**Values of longitudinal speed of sound, maximum zone-centre phonon frequency without LO shift and Young's modulus for crystals of two elements**

The 8 crystals of two elements below are listed with their longitudinal speed of sound, maximum zone-centre phonon frequency without LO shift and Young's modulus, computed by PET-MAD-S 1.6 in UPET. The column of mean atomic mass is obtained directly from the composition.

| crystal | structure | longitudinal speed of sound (km/s) | mean atomic mass (u) | max. phonon at Γ, no LO shift (cm⁻¹) | Young's modulus (GPa) |
|---|---|---|---|---|---|
| Si9Sn | R3m | 7.09 | 37.1 | 503.83 | 121 |
| AlMo3 | Immm | 6.31 | 78.7 | 359.57 | 265 |
| YAl3 | Cu3Au type | 6.36 | 42.5 | 289.17 | 139 |
| CdO | rock salt | 5.20 | 64.2 | 272.77 | 147 |
| CdSb2 | Pna2_1 | 3.28 | 118.6 | 180.98 | 41 |
| GaP | rock salt | 5.84 | 50.3 | 131.81 | 138 |
| GaAs | rock salt | 4.50 | 72.3 | 114.49 | 93 |
| GaSb | rock salt | 3.55 | 95.7 | 104.56 | 59 |

No crystal in the table exceeds Si9Sn in longitudinal speed of sound (7.09 km/s), and none falls below CdSb2 (3.28 km/s). The table shows a broad inverse relation between longitudinal speed of sound and mean atomic mass: a higher longitudinal speed of sound usually accompanies a lower mean atomic mass. An exception is AlMo3: its longitudinal speed of sound is higher than that of CdO (6.31 km/s against 5.20 km/s), yet its mean atomic mass is higher (78.7 u against 64.2 u). AlMo3 and YAl3 have almost the same longitudinal speed of sound (6.31 km/s and 6.36 km/s) but clearly different mean atomic mass (78.7 u and 42.5 u).